# Crystals that contain potassium compared by density of states near the Fermi level, formation energy and band gap

Each row of the table belongs to one of 6 crystals that contain potassium and gives density of states near the Fermi level, formation energy and band gap, calculated with PBE in VASP.

\begin{tabular}{lrrr}
\hline
crystal & DOS within 0.2 eV of the Fermi level (states/eV per atom) & formation energy (eV/atom) & band gap (eV) \\
\hline
K2Mn2AsP (P4mm) & 0.3 & -0.43 & 0.00 \\
KDyS2 (R-3m) & 1.2 & -1.83 & 0.00 \\
KBiO3 (cubic perovskite) & 0.4 & -1.08 & 0.00 \\
KScFe2O4 (P4/mmm) & 0.4 & -1.83 & 0.00 \\
KLaRu2O6 (P4/mmm) & 0.7 & -1.72 & 0.00 \\
KAu5 (P6/mmm) & 0.2 & -0.23 & 0.00 \\
\hline
\end{tabular}

In most cases, the density of states near the Fermi level is lower where the formation energy is higher. Against the trend, the density of states near the Fermi level of KLaRu2O6 (0.7 states/eV per atom) is higher than that of KScFe2O4 (0.4 states/eV per atom), even though the formation energy of KLaRu2O6 is higher, -1.72 eV/atom against -1.83 eV/atom.

Usually the band gaps from PBE fall below the measured ones. Calculations of this kind do not show whether all of these crystals can be made, and some of them exist only on paper.